Here is what I got for 7 crystals of space group P4/mmm that contain nitrogen. The table lists their volume per atom and elastic constant C33, all calculated with PBE in SIESTA 5.4.2.

```
crystal	volume per atom (Å³)	C33 (GPa)
Li5GaTeN2	16.3	135
La2PN	23.7	167
ScGaN2	10.9	310
YAlN2	12.3	325
ScAlN2	10.2	371
Cr2FeRuN	10.8	560
HfTiN2	10.8	574
```

I see a tendency for a higher elastic constant C33 to come with a smaller volume per atom, with a few entries that don't follow it. I'd point to HfTiN2 and ScAlN2 as one exception. The elastic constant C33 is 574 GPa for HfTiN2 and 371 GPa for ScAlN2, while the volume per atom is 10.8 Å³ for HfTiN2 and 10.2 Å³ for ScAlN2, so the volume per atom of HfTiN2 is larger despite its higher elastic constant C33. Because PBE usually overestimates volumes slightly, the densities here are likely a little low.